# Results for point defects in crystals that contain nitrogen: distance to the site's neighbours and change in volume per atom

I ran GFN1-xTB calculations in tblite 0.8.0 for 11 point defects in crystals that contain nitrogen, and the table gives the resulting distance to the site's neighbours and change in volume per atom.

```
crystal  crystal structure                                             defect  mean distance to neighbours (Å)  change in volume (%)
B6PN5                 P31m                                              25% C                           1.6161                -3.005
V3CN2                P-3m1                          O-doped, cell of 24 atoms                           2.0663                 0.052
Ti2CN                 C2/m                                            12.5% O                           2.1754                 0.502
Ti8N5                P-4m2                          C-doped, cell of 26 atoms                           2.1116                 0.537
TiN              rock salt                         Pt-doped, cell of 54 atoms                           2.4488                 0.636
Ti7C3N4                R3m                                           14.3% Zr                           2.2066                 0.905
SiN2                  Pa-3                         Na-doped, cell of 48 atoms                           2.1178                 1.326
B3PN2               Cmc2_1                                           5.56% Si                           1.8514                 3.450
Ga3InN4               Amm2  16.7% Pb, −0.5% biaxial strain in the (010) plane                           2.2002                 3.546
B2PN                   R3m                         Ga-doped, cell of 52 atoms                           1.8559                 3.826
BN             zinc blende                         In-doped, cell of 54 atoms                           1.9070                 5.452
```

The change in volume per atom ranged from -3.005 % for B6PN5 with 25% C up to 5.452 % for In-doped BN. Plotting the change in volume per atom against the distance to the site's neighbours for these crystals gave no clear pattern.